**Shear modulus, elastic constant C12, Poisson's ratio and density of crystals of two elements**

Below are shear modulus, elastic constant C12, Poisson's ratio and density of 7 crystals of two elements. All values were calculated with CHGNet 0.3.0 in the chgnet package.

| crystal | structure | shear modulus (GPa) | C12 (GPa) | Poisson's ratio | density (g/cm³) |
|---|---|---|---|---|---|
| W3Mo | P4/mmm | 57.7 | 263 | 0.412 | 16.7 |
| Be5Au | F-43m | 33.6 | 97 | 0.372 | 7.0 |
| TaAu | P4/mmm | 22.4 | 162 | 0.441 | 17.7 |
| Si2Sn | P3m1 | 17.4 | 47 | 0.376 | 3.8 |
| InP | zinc blende | 15.9 | 35 | 0.340 | 4.6 |
| MgS | wurtzite | 13.8 | 37 | 0.353 | 2.0 |
| LaSb | rock salt | 4.8 | 24 | 0.431 | 6.2 |

Where the density is higher, the Poisson's ratio is usually higher too. The trend fails for W3Mo against LaSb. Density: 16.7 g/cm³ and 6.2 g/cm³. Poisson's ratio: 0.412 and 0.431. So W3Mo has the higher density, yet its Poisson's ratio is lower. The density is highest for TaAu, at 17.7 g/cm³, and lowest for MgS, at 2.0 g/cm³.